For 12 point defects in crystals that contain aluminium, we calculated the change in volume per atom and distance to the site's neighbours with GFN1-xTB, using tblite 0.8.0. The results are collected in the following table.

```
crystal      crystal structure                                           defect  change in volume (%)  mean distance to neighbours (Å)
Al5GaAs2P4                P3m1                       Pb-doped, cell of 48 atoms                 2.007                           2.7220
Al4AsP3                   Amm2                                           25% Pb                12.101                           2.7343
AlAs                  wurtzite                       Sn-doped, cell of 36 atoms                 1.525                           2.5309
Al3Ga3SbAs5               P3m1                                         8.33% Si                -0.088                           2.5033
Al2GaAs3                  P3m1                       In-doped, cell of 48 atoms                 0.261                           2.6289
Al2Ga3As5                   Cm                        C-doped, cell of 30 atoms                -3.898                           2.0863
Al3Ga4As7                   Cm                       Te-doped, cell of 28 atoms                 3.058                           2.6584
Al4InAs2P3                Imm2                       Zn-doped, cell of 30 atoms                 1.040                           2.5853
Al7GaP8                     Pm                       As-doped, cell of 32 atoms                -0.058                           2.4690
Ga3AlAs4                 P-4m2  8.33% Sn, +1% biaxial strain in the (001) plane                 0.894                           2.7089
Al2Ga3SbAs4                R3m                                         8.33% Se                 1.173                           2.4573
GaAlAs2                     Cm  25% Se, −0.8% biaxial strain in the (100) plane                 3.743                           2.5882
```

The largest distance to the site's neighbours in the table belongs to Al4AsP3 with 25% Pb, with 2.7343 Å, and the smallest to C-doped Al2Ga3As5, with 2.0863 Å. On the whole, a larger change in volume per atom tends to come with a larger distance to the site's neighbours. Sn-doped AlAs and In-doped Al2GaAs3 go against this tendency. With a change in volume per atom of 1.525 %, Sn-doped AlAs is above In-doped Al2GaAs3 (0.261 %), while the distance to the site's neighbours of Sn-doped AlAs, 2.5309 Å, is smaller than that of In-doped Al2GaAs3, 2.6289 Å. The tendency also breaks down for GaAlAs2 with 25% Se and Ga3AlAs4 with 8.33% Sn. Although GaAlAs2 with 25% Se has a larger change in volume per atom than Ga3AlAs4 with 8.33% Sn, 3.743 % versus 0.894 %, its distance to the site's neighbours of 2.5882 Å is smaller than the 2.7089 Å of Ga3AlAs4 with 8.33% Sn.